Calculated mean nearest-neighbour distance and maximum zone-centre phonon frequency without LO shift for 12 crystals that contain cadmium (MACE-MPA-0, MACE).

| crystal | structure | mean nearest-neighbour distance (Å) | max. phonon at Γ, no LO shift (cm⁻¹) |
|---|---|---|---|
| NaCdSb | Pnma | 3.015 | 137.1 |
| Zn4CdTeS4 | R3m | 2.404 | 303.5 |
| CdCu5O6 | P3m1 | 1.982 | 487.7 |
| MgCd3O4 | P3m1 | 2.134 | 535.6 |
| Cd6B2C3O3 | Pmm2 | 1.919 | 1469.1 |
| Ba2CdOsC6 | Fm-3m | 2.272 | 699.1 |
| SrCdFeBi | I4/mmm | 2.995 | 179.6 |
| CaZn10Cd | P6/mmm | 2.699 | 224.8 |
| CdPbO3 | R-3c | 2.134 | 529.9 |
| ZnCdGe2O4 | Pm | 2.035 | 500.1 |
| SrCdRuO4 | I4mm | 2.094 | 683.9 |
| ZnCdSiGeO6 | R3 | 1.879 | 705.8 |

Where the mean nearest-neighbour distance is larger, the maximum zone-centre phonon frequency without LO shift tends to be lower. The trend fails for Ba2CdOsC6 and CdCu5O6. Although the mean nearest-neighbour distance of Ba2CdOsC6 is larger (2.272 Å, against 1.982 Å), its maximum zone-centre phonon frequency without LO shift is higher, at 699.1 cm⁻¹ against 487.7 cm⁻¹.

Taking only the 7 crystals that contain oxygen gives a mean maximum zone-centre phonon frequency without LO shift of 701.7 cm⁻¹. All other entries give 308.8 cm⁻¹. Range of maximum zone-centre phonon frequency without LO shift: from 137.1 cm⁻¹ for NaCdSb up to 1469.1 cm⁻¹ for Cd6B2C3O3.